### Work function and net spin moment per atom in a set of films that contain vanadium

We calculated the work function and net spin moment per atom of 11 films that contain vanadium with PBE in VASP 6.6.1, and the table collects the results.

```
crystal        crystal structure                    film  work function (eV)  net moment per atom (μB)
VF2(001)                  rutile                   8.2 Å                2.56                     1.000
VGeO4(010)                  Cmmm                  12.9 Å                5.47                     0.166
Zr3VO8(001)                 Immm                  10.2 Å                4.66                     0.083
VTeO(100)                   Cmmm                   9.6 Å                5.03                     0.355
VAlCoCu(110)                P4mm                   5.9 Å                4.58                     0.000
Sr2VO4(001)               I4/mmm                   6.4 Å                1.84                     0.112
VCrPt4(100)                 C2/m                  12.6 Å                5.01                     0.447
VNi2(010)                   Immm                   5.3 Å                4.49                     0.322
V2O3(0001)                  R-3c                   9.6 Å                3.27                     0.614
ZrVW2Si4(010)                  –  10 Å, V at the surface                4.21                     0.173
Hf2V3B5(110)                   –  8 Å, Hf at the surface                3.77                     0.054
```

In this table, the work function and the net spin moment per atom show no clear relation. The largest net spin moment per atom belongs to VF2(001), at 1.000 μB. The smallest belongs to VAlCoCu(110), at 0.000 μB.